For 9 crystals of four elements, the table gives Poisson's ratio, longitudinal speed of sound and shear modulus. The values come from MACE-MPA-0 calculations that I run in MACE.

| crystal | structure | Poisson's ratio | longitudinal speed of sound (km/s) | shear modulus (GPa) |
|---|---|---|---|---|
| Y3ScIn2N6 | Pmmm | 0.2275 | 6.81 | 103 |
| Mn3Co2IrGe6 | Cmmm | 0.2716 | 5.36 | 76 |
| Mg4ZrHfO8 | C2/m | 0.2856 | 6.99 | 71 |
| SrPtTeO6 | P312 | 0.3092 | 4.85 | 41 |
| La2LuScO6 | Pm | 0.2964 | 4.82 | 40 |
| K3TaNb2O9 | Cm | 0.3383 | 5.44 | 37 |
| Ni3Pt5Si8Ge8 | I4/mmm | 0.3960 | 4.63 | 30 |
| Zn4HgSe2S3 | R3m | 0.3194 | 4.13 | 24 |
| Zn2CdHgS4 | P-42m | 0.3279 | 4.17 | 23 |

Crystals with a higher shear modulus mostly have a lower Poisson's ratio, though not without exception. Compare K3TaNb2O9 with Zn4HgSe2S3. The shear modulus is 37 GPa for K3TaNb2O9 and 24 GPa for Zn4HgSe2S3. The Poisson's ratio is 0.3383 and 0.3194. So K3TaNb2O9 has the higher shear modulus and yet the higher Poisson's ratio. Ni3Pt5Si8Ge8 and Zn2CdHgS4 break the trend too: Ni3Pt5Si8Ge8 has the higher shear modulus (30 GPa against 23 GPa), yet its Poisson's ratio of 0.3960 is higher than the 0.3279 of Zn2CdHgS4.